## Entropy at 298 K, elastic constant C44, density of states near the Fermi level and Young's modulus across elemental crystals

The 6 elemental crystals in the table below are compared by their entropy at 298 K, elastic constant C44, density of states near the Fermi level and Young's modulus. Every entry is a calculated value, obtained with PBE as implemented in Quantum ESPRESSO.

```
crystal  structure  entropy at 298 K (J/(K·mol of atoms))  C44 (GPa)  DOS within 0.2 eV of the Fermi level (states/eV per atom)  Young's modulus (GPa)
Pb             fcc                                  64.15      15.78                                                       0.52                   28.4
W              bcc                                  33.60     143.64                                                       0.46                  383.3
Li             fcc                                  26.59      11.37                                                       0.50                   14.9
Cr             bcc                                  22.80      98.77                                                       0.69                  322.7
Si        P6_3/mmc                                  19.70      48.70                                                       0.40                  150.1
Be             hcp                                   8.87     164.86                                                       0.06                  332.2
```

Broadly speaking, elastic constant C44 and Young's modulus increase together in this table. The trend fails for Be against W: Be leads in elastic constant C44 (164.86 GPa against 143.64 GPa), but its Young's modulus is lower (332.2 GPa against 383.3 GPa). Among these crystals, W has the highest Young's modulus, at 383.3 GPa, and Li the lowest, at 14.9 GPa.